The mean nearest-neighbour distance, band gap and effective electron mass shown below were not measured but calculated, with PBE in VASP, for 15 crystals of two elements.

| crystal | mean nearest-neighbour distance (Å) | band gap (eV) | electron mass (mₑ) |
|---|---|---|---|
| MgF2 (fluorite) | 2.1584 | 6.2 | 0.494 |
| SiO2 (Imma) | 1.6174 | 5.4 | 0.613 |
| SiO2 (I4/mmm) | 1.6162 | 5.4 | 0.595 |
| Si3N4 (P31c) | 1.7393 | 4.7 | 0.707 |
| RbBr (rock salt) | 3.5109 | 4.2 | 0.389 |
| Sc2O3 (Ia-3) | 2.1037 | 3.8 | 1.140 |
| CO2 (P6_3/mmc) | 1.3734 | 3.8 | 0.764 |
| GeO2 (Cc) | 1.7603 | 3.3 | 0.500 |
| MnF2 (P4_2/mnm) | 2.1181 | 2.3 | 0.534 |
| SnO2 (P6_422) | 1.9495 | 1.8 | 0.355 |
| CuI (zinc blende) | 2.6325 | 1.1 | 0.152 |
| LiS (P6_3/mmc) | 2.3768 | 1.0 | 0.516 |
| In2O3 (Ia-3) | 2.1704 | 0.9 | 0.158 |
| CuCl (zinc blende) | 2.3495 | 0.5 | 0.219 |
| AgSe (Pnma) | 2.5772 | 0.4 | 0.445 |

As a rule of thumb for this table, a larger effective electron mass mostly comes with a smaller mean nearest-neighbour distance, even if not every pair of crystals follows it. We should not expect the rule to hold for every pair. For LiS and SnO2, the effective electron mass values are 0.516 mₑ and 0.355 mₑ, so LiS has the larger one, but the mean nearest-neighbour distance values are 2.3768 Å and 1.9495 Å, and the mean nearest-neighbour distance of LiS is larger. If we sort the table by effective electron mass, Sc2O3 comes out on top with 1.140 mₑ, and CuI sits at the bottom with 0.152 mₑ.